Table of maximum atomic spin moment and density of states near the Fermi level for films that contain manganese

This page collects 10 films that contain manganese together with their maximum atomic spin moment and density of states near the Fermi level, which we calculated with LDA (VWN) using FLEUR MaX-R8.1. Before these calculations, all structures were relaxed with PBE.

| crystal | crystal structure | film | max. spin moment of an atom (μB) | DOS within 0.2 eV of the Fermi level (states/eV per atom) |
|---|---|---|---|---|
| MnFeO2(001) | I4_1/amd | 8.9 Å | 4.1 | 0.7 |
| MnAlAu2(110) | Heusler | 9.0 Å | 4.0 | 0.5 |
| MnPt3(111) | Cu3Au type | 9.1 Å | 3.9 | 1.0 |
| MnFeNi2(110) | Pmmm | 8.3 Å | 3.6 | 0.9 |
| MnBiSb3(110) | – | 8 Å, Bi at the surface | 3.5 | 0.7 |
| MnSb4(110) | – | 8 Å, Sb at the surface | 3.3 | 0.6 |
| MnCu5(001) | P2/m | 19.0 Å | 3.3 | 0.5 |
| MnFe2CoNi2(001) | P2/m | 6.1 Å | 3.0 | 0.9 |
| Mn3P2Te(100) | – | 8 Å, Te at the surface | 2.7 | 0.8 |
| MnP(100) | – | 8 Å, P at the surface | 2.3 | 0.9 |

The maximum atomic spin moment does not follow the density of states near the Fermi level in any recognisable pattern across this set. The largest maximum atomic spin moment in the table belongs to MnFeO2(001) (4.1 μB), and the smallest to MnP(100) (2.3 μB).